Bulk modulus, effective electron mass and transverse speed of sound across a set of crystals of space group P-43m that contain phosphorus

I ran PBE calculations in VASP 6.6.1 for 15 crystals of space group P-43m that contain phosphorus, and the table gives the resulting bulk modulus, effective electron mass and transverse speed of sound.

\begin{tabular}{lrrr}
\hline
crystal & bulk modulus (GPa) & electron mass (mₑ) & transverse speed of sound (km/s) \\
\hline
GaIn3P4 & 63.0 & 0.050 & 2.8 \\
Al4AsP3 & 78.7 & 0.304 & 4.1 \\
Li4ZnCd3P4 & 56.2 & 0.086 & 3.1 \\
Li4Zn3CdP4 & 61.0 & 0.139 & 3.5 \\
Li4Zn4AsP3 & 61.2 & 0.254 & 3.5 \\
Li4Zn4As3P & 56.3 & 0.065 & 3.1 \\
Ga4As3P & 64.7 & 0.030 & 3.0 \\
AlIn3P4 & 65.0 & 0.092 & 2.9 \\
Ga3BP4 & 91.0 & 0.282 & 4.0 \\
B4PN3 & 277.7 & 0.355 & 8.9 \\
Al4As3P & 71.0 & 0.309 & 3.5 \\
B4P3N & 186.4 & 0.465 & 7.7 \\
Al4P3N & 99.0 & 0.217 & 4.7 \\
GaB3P4 & 131.0 & 0.248 & 5.7 \\
Ga4AsP3 & 72.4 & 0.089 & 3.4 \\
\hline
\end{tabular}

There was a general tendency for a larger effective electron mass to go with a higher transverse speed of sound. One exception was Al4As3P: its effective electron mass was larger than that of Al4P3N (0.309 mₑ against 0.217 mₑ), yet its transverse speed of sound was lower (3.5 km/s against 4.7 km/s). I found a further exception in AlIn3P4 compared with Li4Zn4As3P. The effective electron mass of AlIn3P4 was larger (0.092 mₑ vs. 0.065 mₑ), but the transverse speed of sound of AlIn3P4 was lower (2.9 km/s vs. 3.1 km/s).